**Band gap and electron affinity for a set of films with (11-20) faces**

For 18 films with (11-20) faces, the table shows the band gap and electron affinity. These were obtained from PBE+D3(BJ) calculations in GPAW. All structures had first been relaxed with PBEsol.

```
crystal           crystal structure             film  band gap (eV)  electron affinity (eV)
RbKCl2(11-20)                  R-3m            6.8 Å            4.1                    1.49
Ca2BrCl3(11-20)               P-6m2            9.4 Å            4.1                    1.88
SnC(11-20)                 wurtzite  8.9 Å, H-capped            2.3                    2.23
In3As2P(11-20)                 P3m1            4.2 Å            1.7                    3.39
MgZnSe2(11-20)                  R3m            6.1 Å            2.3                    3.48
MgCdTe2(11-20)                 P3m1            9.1 Å            2.1                    3.53
GaAlP2(11-20)                  P3m1            3.8 Å            2.1                    3.63
In2SbAs(11-20)                  R3m            8.9 Å            0.8                    3.76
Ga3SbAsP(11-20)                P3m1            8.1 Å            0.9                    3.84
InBP2(11-20)                    R3m            5.4 Å            0.2                    4.04
AlGa2BAs4(11-20)               P3m1            9.6 Å            0.9                    4.11
BiP(11-20)                      R3m           12.2 Å            0.2                    4.12
GaAlN2(11-20)                  R-3m            8.8 Å            0.5                    4.19
GaAgTeSe(11-20)                P3m1            5.8 Å            1.0                    4.29
GaTlAsP(11-20)                  R3m            6.2 Å            0.5                    4.57
AlGaO3(11-20)                   R3c            4.9 Å            2.1                    4.71
GaAlAs2(11-20)                  R3m            6.0 Å            0.2                    4.93
SrBiSbO6(11-20)                P312           10.9 Å            1.1                    5.88
```

The band gap and the electron affinity tend to move in opposite directions. Where the band gap is larger, the electron affinity is mostly smaller. SrBiSbO6(11-20) does not fit the pattern when set beside InBP2(11-20). Its band gap is larger (1.1 eV against 0.2 eV). Its electron affinity is larger (5.88 eV against 4.04 eV).